**Crystals of space group Fmm2 that contain tin: lattice parameter c, lattice parameter b and density**

So what's in the table: 10 crystals of space group Fmm2 that contain tin, with lattice parameter c, lattice parameter b and density for each, worked out using PBE in the unnamed code.

```
crystal,c (Å),b (Å),density (g/cm³)
Rb2SnBr3Cl3,10.780,10.760,3.40
Cs2SnI3Cl3,11.706,11.528,3.77
Si4Ge3Sn,11.429,8.092,4.00
Cs2SnI3Br2Cl,11.708,11.709,4.03
Cs2SnI3Br3,11.773,11.712,4.17
Si4GeSn3,11.955,8.425,4.29
Si3Ge4Sn,11.477,8.150,4.31
SiGe4Sn3,12.137,8.570,5.03
Co2Ni2Si7Sn,11.038,7.802,5.45
CuAg11Sn4,10.501,11.995,9.39
```

Of all the crystals listed, SiGe4Sn3 comes out with the largest lattice parameter c, 12.137 Å, while CuAg11Sn4 has the smallest, 10.501 Å. If you try to line up lattice parameter c against density here, no pattern really shows up. Averaged over the 4 crystals that contain germanium, lattice parameter c comes to 11.750 Å. For all the others it's 11.251 Å. Keep in mind that some of these crystals exist only on paper, and calculations of this kind can't say whether every one of them can be made.